For 12 point defects in crystals that contain carbon, VASP calculations at the r2SCAN level give the defect formation energy and density of states near the Fermi level shown below.

\begin{tabular}{lrrrr}
\hline
crystal & crystal structure & defect & defect formation energy (eV) & DOS within 0.4 eV of the Fermi level (states/eV per atom) \\
\hline
Si4Ge3C & Cm & Si vacancy (site 1 of 4), cell of 31 atoms & 1.853 & 0.173 \\
ZrTa4C5 & C2/m & C vacancy (next to 5 Ta and 1 Zr), cell of 29 atoms & 0.811 & 0.295 \\
Hf4TiC5 & R-3m & C vacancy (site 2 of 3), cell of 39 atoms & 1.786 & 0.156 \\
Nb4P3C & P3m1 & Nb vacancy (site 6 of 8), cell of 47 atoms & 1.412 & 0.445 \\
TaNb2C3 & I4/mmm & C vacancy (next to 2 Nb and 4 Ta), cell of 29 atoms & 0.718 & 0.361 \\
Si3Ge3SnC & Pmm2 & Sn-on-Si antisite (next to 2 C), cell of 32 atoms & 0.020 & 0.140 \\
Ti3WC2 & Ima2 & Ti vacancy (site 2 of 2), cell of 23 atoms & 4.011 & 0.539 \\
TiTa2NbC4 & R3m & Nb-on-Ta antisite (site 1 of 2), cell of 32 atoms & 0.086 & 0.310 \\
TaSiC2 & R3m & Ta-on-Si antisite, cell of 28 atoms & -0.423 & 0.310 \\
Si5GeC4 & Imm2 & C vacancy (site 1 of 2), cell of 29 atoms & 2.590 & 0.099 \\
Nb3CN2 & Immm & Nb vacancy (site 1 of 2), cell of 29 atoms & 1.335 & 0.353 \\
Hf2CN & P-3m1 & N-on-C antisite, cell of 36 atoms & -2.310 & 0.263 \\
\hline
\end{tabular}

Density of states near the Fermi level ranges from 0.099 states/eV per atom for the C vacancy in Si5GeC4 to 0.539 states/eV per atom for the Ti vacancy in Ti3WC2. No clear link between defect formation energy and density of states near the Fermi level appears here. The 3 crystals that contain germanium have a mean density of states near the Fermi level of 0.137 states/eV per atom. The others average 0.337 states/eV per atom.